# Distance to the site's neighbours and change in volume per atom computed for point defects in crystals that contain sulfur

For 9 point defects in crystals that contain sulfur, the distance to the site's neighbours and change in volume per atom were calculated with PBEsol in VASP 6.6.1 and collected in the table below.

```
crystal       crystal structure                                             defect  mean distance to neighbours (Å)  change in volume (%)
CuS                    P4_2/mmc                         Al-doped, cell of 32 atoms                             2.32                  0.86
NiS2                       Pa-3                         Cl-doped, cell of 24 atoms                             2.45                  0.49
ZnHgSeS                      Cm  12.5% Au, −3% biaxial strain in the (10-10) plane                             2.51                  0.67
BeS2                       Cccm  12.5% Lu, +4.5% biaxial strain in the (001) plane                             2.54                  3.55
AlAgS2                     P3m1                                              25% P                             2.56                 -0.58
Cd5Se2S3                    R3m                                             20% In                             2.63                  3.51
PbS2                       Ibam    12.5% In, +1% biaxial strain in the (100) plane                             3.02                 -0.69
Na4Ag4Te2SeS               I4mm                         Cd-doped, cell of 24 atoms                             3.03                  2.34
Sn4PbTe4S                I4/mmm                                             25% Sb                             3.10                 -0.20
```

Between the distance to the site's neighbours and the change in volume per atom, the table revealed no consistent tendency. The change in volume per atom ranged from -0.69 % for PbS2 with 12.5% In to 3.55 % for BeS2 with 12.5% Lu.